**Values of formation energy and density of states near the Fermi level calculated for crystals that contain niobium**

For 8 crystals that contain niobium, the formation energy and density of states near the Fermi level were calculated with PBEsol. The calculations were performed with VASP 6.6.1, and the results are collected in the table. The mean atomic mass is given for reference and is derived from the chemical formula alone.

| crystal | structure | formation energy (eV/atom) | mean atomic mass (u) | DOS within 0.2 eV of the Fermi level (states/eV per atom) |
|---|---|---|---|---|
| Nb4W3 | R-3m | 0.35 | 131.9 | 1.0 |
| TiTaNb2 | P4mm | 0.03 | 103.7 | 1.6 |
| Ta2Nb | P-3m1 | 0.00 | 151.6 | 1.3 |
| Ta2NbTe6 | C2/m | -0.42 | 135.6 | 0.4 |
| TiNbAl6 | C2/m | -0.42 | 37.8 | 0.3 |
| TaNbSe8 | P422 | -0.57 | 90.6 | 0.3 |
| ZrNb3Si4 | Pm | -0.72 | 60.3 | 0.5 |
| HfNb3N4 | P-6m2 | -1.50 | 64.2 | 0.2 |

With 0.35 eV/atom, Nb4W3 has the highest formation energy of all crystals in the table, whereas the formation energy of HfNb3N4 is lowest, at -1.50 eV/atom. In general, a higher density of states near the Fermi level is accompanied by a higher formation energy. This trend is not followed by ZrNb3Si4 and TiNbAl6. For ZrNb3Si4, the density of states near the Fermi level is 0.5 states/eV per atom and the formation energy is -0.72 eV/atom, while for TiNbAl6 they are 0.3 states/eV per atom and -0.42 eV/atom. Thus the density of states near the Fermi level of ZrNb3Si4 is higher, but its formation energy is lower.